Maximum zone-centre phonon frequency without LO shift and Young's modulus in a set of crystals of space group P2/m

For 17 crystals of space group P2/m the calculated maximum zone-centre phonon frequency without LO shift and Young's modulus are given below. The calculations used r2SCAN and were run in the unnamed code. The mean atomic masses were worked out from the formulas alone.

| crystal | max. phonon at Γ, no LO shift (cm⁻¹) | mean atomic mass (u) | Young's modulus (GPa) |
|---|---|---|---|
| Al5Co | 426 | 32.3 | 177.22 |
| Sc5InN6 | 653 | 35.3 | 361.38 |
| Si3Ge | 503 | 39.2 | 159.77 |
| NaScZn4P4 | 343 | 45.3 | 124.42 |
| FeRuS4 | 463 | 47.5 | 294.24 |
| SrCu2N2 | 692 | 48.5 | 126.85 |
| ZrHf3O8 | 796 | 62.9 | 274.63 |
| NaScZn4As4 | 231 | 62.9 | 102.71 |
| FeRuSe4 | 299 | 78.8 | 228.58 |
| TiNbMo2 | 274 | 83.2 | 159.11 |
| ZrVMo2 | 269 | 83.5 | 131.66 |
| TiMo3 | 276 | 83.9 | 231.77 |
| NbMo3 | 260 | 95.2 | 280.12 |
| HfVMo2 | 267 | 105.3 | 155.48 |
| TaNbMo2 | 240 | 116.4 | 203.92 |
| NbWMo2 | 259 | 117.2 | 299.10 |
| WMo3 | 265 | 117.9 | 351.17 |

- The maximum zone-centre phonon frequency without LO shift is highest for ZrHf3O8, with 796 cm⁻¹, and lowest for NaScZn4As4, with 231 cm⁻¹.
- In most pairs of crystals, the one with the higher maximum zone-centre phonon frequency without LO shift has the lower mean atomic mass.
- The tendency does not hold for ZrHf3O8 and Al5Co. Although ZrHf3O8 has the higher maximum zone-centre phonon frequency without LO shift, 796 cm⁻¹ compared with 426 cm⁻¹, its mean atomic mass of 62.9 u is higher than the 32.3 u of Al5Co.
- The same kind of departure appears for HfVMo2 and NaScZn4As4. Here HfVMo2 reaches a higher maximum zone-centre phonon frequency without LO shift, 267 cm⁻¹ as opposed to 231 cm⁻¹, and still its mean atomic mass is higher, at 105.3 u compared with 62.9 u for NaScZn4As4.
- The mean maximum zone-centre phonon frequency without LO shift is 264 cm⁻¹ for the 8 crystals that contain molybdenum and 490 cm⁻¹ for the rest.
- With maximum zone-centre phonon frequencies without LO shift of 269 cm⁻¹ and 265 cm⁻¹, ZrVMo2 and WMo3 are close in maximum zone-centre phonon frequency without LO shift, yet the mean atomic mass is 83.5 u for ZrVMo2 and 117.9 u for WMo3.